Using the unnamed code with HSE06, the maximum gap near the Fermi level and maximum atomic spin moment were calculated for 10 point defects in crystals that contain lanthanum, and the results are collected below. The geometries were not optimised in these runs but taken from relaxations performed with PBEsol.

```
crystal    crystal structure                                      defect  max. gap near the Fermi level (eV)  max. spin moment of an atom (μB)
KLaTi2O6                Amm2                Ti vacancy, cell of 39 atoms                                 1.3                              0.92
La3FeO6                   R3                   P-doped, cell of 30 atoms                                 1.5                              3.92
BaLa2MnS5             I4/mcm                  Lu-doped, cell of 36 atoms                                 1.7                              4.19
LaAlO3                  R-3c                  Nb-doped, cell of 40 atoms                                 2.8                              1.26
Ba2LaNbO6               I4/m   O vacancy (6-fold site), cell of 39 atoms                                 2.9                              0.18
La2Ti2O7              Cmc2_1                  Ga-doped, cell of 44 atoms                                 3.3                              0.56
LaN3O6                   R3m                                     6.67% C                                 3.5                              0.08
La2LuYO6                  Pm  La vacancy (site 1 of 2), cell of 29 atoms                                 3.9                              0.63
LaGaO3                  Imma                La vacancy, cell of 29 atoms                                 4.1                              0.68
Ba2LaTaO6                R-3                  Hf-doped, cell of 40 atoms                                 4.4                              0.16
```

Of all entries, the maximum gap near the Fermi level is largest for Hf-doped Ba2LaTaO6, at 4.4 eV, and smallest for the Ti vacancy in KLaTi2O6, at 1.3 eV. Crystals with a larger maximum gap near the Fermi level tend to have a smaller maximum atomic spin moment. The tendency does not hold for the La vacancy in LaGaO3 and the O vacancy in Ba2LaNbO6. Although the La vacancy in LaGaO3 has a larger maximum gap near the Fermi level (4.1 eV, against 2.9 eV for the O vacancy in Ba2LaNbO6), its maximum atomic spin moment of 0.68 μB is larger than the 0.18 μB of the O vacancy in Ba2LaNbO6.